For 8 crystals of space group Fmm2, the density and mean nearest-neighbour distance were computed at the GFN1-xTB level in tblite and are listed here. We did not compute the mean atomic mass. It was obtained from the chemical formula.

| crystal | density (g/cm³) | mean atomic mass (u) | mean nearest-neighbour distance (Å) |
|---|---|---|---|
| PtRu7 | 12.9 | 112.8 | 2.6939 |
| In8AsP7 | 4.7 | 75.6 | 2.5862 |
| Al2Ga2SbAs3 | 4.7 | 67.5 | 2.4552 |
| AlB6As7 | 4.1 | 44.0 | 1.9567 |
| BP | 2.2 | 20.9 | 1.8615 |
| SiC3 | 3.1 | 16.0 | 1.6701 |
| B8SbN7 | 3.1 | 19.1 | 1.5298 |
| BN | 2.2 | 12.4 | 1.4461 |

Taking only the 4 crystals that contain boron gave a mean density of 2.9 g/cm³. The other crystals averaged 6.4 g/cm³. On the whole, the mean nearest-neighbour distance tended to be larger where the density was higher. Comparing B8SbN7 with BP gave an exception. B8SbN7 had a higher density, 3.1 g/cm³ against 2.2 g/cm³, and still a mean nearest-neighbour distance that was smaller, 1.5298 Å against 1.8615 Å.